# Films that contain hafnium and their calculated ionisation energy and band gap

For 7 films that contain hafnium, we calculated the ionisation energy and band gap with WC, using SIESTA 5.4.2, and collect the results in the following table. The crystal structures used here had been relaxed beforehand with PBE.

```
crystal          crystal structure    film  ionisation energy (eV)  band gap (eV)
HfTiNi2Sn2(110)             Pmn2_1   3.8 Å                    4.15          0.159
HfReTe2S2(110)                Imm2  10.5 Å                    4.59          0.208
HfSiC2(11-20)                  R3m   9.9 Å                    3.50          0.753
HfSnS4(110)                 I4_1/a   8.8 Å                    5.89          0.909
ZrHfO4(010)                   Cmmm  13.8 Å                    7.28          3.373
HfTiO4(010)                 P2_1/m   7.3 Å                    7.34          3.383
HfO2(100)                 P4_2/nmc   3.6 Å                    6.10          3.813
```

Among the crystals in the table, HfTiO4(010) has the highest ionisation energy (7.34 eV) and HfSiC2(11-20) has the lowest ionisation energy (3.50 eV). Looking down the table, one sees that the band gap mostly follows the ionisation energy: crystals with a higher ionisation energy usually have a larger band gap. The trend does not hold for HfTiNi2Sn2(110) and HfSiC2(11-20). Although HfTiNi2Sn2(110) has the higher ionisation energy of the two (4.15 eV against 3.50 eV), its band gap is smaller than that of HfSiC2(11-20) (0.159 eV against 0.753 eV).